Crystals that contain vanadium and their minimum optical phonon frequency and volume per atom

Listed here are 9 crystals that contain vanadium with their minimum optical phonon frequency and volume per atom, calculated with SevenNet-0 in SevenNet.

| crystal | structure | min. optical phonon at Γ (cm⁻¹) | volume per atom (Å³) |
|---|---|---|---|
| VNiPt | C2/c | -70.43 | 13.0 |
| ZrTiV2O8 | C222 | -222.39 | 12.4 |
| YVCoCu | Amm2 | 78.45 | 17.2 |
| SrCaV2O6 | P4/mmm | 51.57 | 11.7 |
| Ti6TaVC4 | Cm | 123.00 | 13.1 |
| HfTi2VO8 | C2/m | -139.52 | 11.2 |
| YVCoAu | Amm2 | -71.63 | 19.1 |
| V2GeC | R3m | 114.06 | 12.0 |
| VO2 | rutile | 15.37 | 10.4 |

No clear relation between the minimum optical phonon frequency and the volume per atom is apparent in these data. With almost equal minimum optical phonon frequencies (-70.43 cm⁻¹ and -71.63 cm⁻¹), VNiPt and YVCoAu still differ in volume per atom: 13.0 Å³ against 19.1 Å³. Averaged over the 4 crystals that contain oxygen, the minimum optical phonon frequency is -73.74 cm⁻¹. The other crystals average 34.69 cm⁻¹. A negative entry in the phonon table marks an imaginary frequency. The corresponding structure is therefore not stable in the form shown.